## Computed effective electron mass, effective hole mass and minimum direct gap of crystals with the half-Heusler structure

Listed here are 6 crystals with the half-Heusler structure with their effective electron mass, effective hole mass and minimum direct gap. These are calculated values, obtained with AK13 in VASP 6.6.1, not measurements. Before these calculations, the structures had been relaxed with another method, r2SCAN.

| crystal | electron mass (mₑ) | hole mass (mₑ) | minimum direct gap (eV) |
|---|---|---|---|
| HfIrSb | 0.2 | 0.3 | 1.3 |
| NbRuP | 0.3 | 0.6 | 1.7 |
| NbRuAs | 0.3 | 0.7 | 1.8 |
| NbRuBi | 0.3 | 0.7 | 1.6 |
| ZrIrSb | 0.4 | 0.4 | 2.0 |
| TiIrSb | 0.7 | 0.6 | 1.9 |

Broadly, the minimum direct gap follows the effective electron mass: a larger effective electron mass mostly goes with a larger minimum direct gap. One exception is TiIrSb. Its effective electron mass is larger than that of ZrIrSb (0.7 mₑ against 0.4 mₑ), yet its minimum direct gap is smaller (1.9 eV against 2.0 eV). The largest minimum direct gap in the table belongs to ZrIrSb (2.0 eV). The smallest minimum direct gap belongs to HfIrSb (1.3 eV).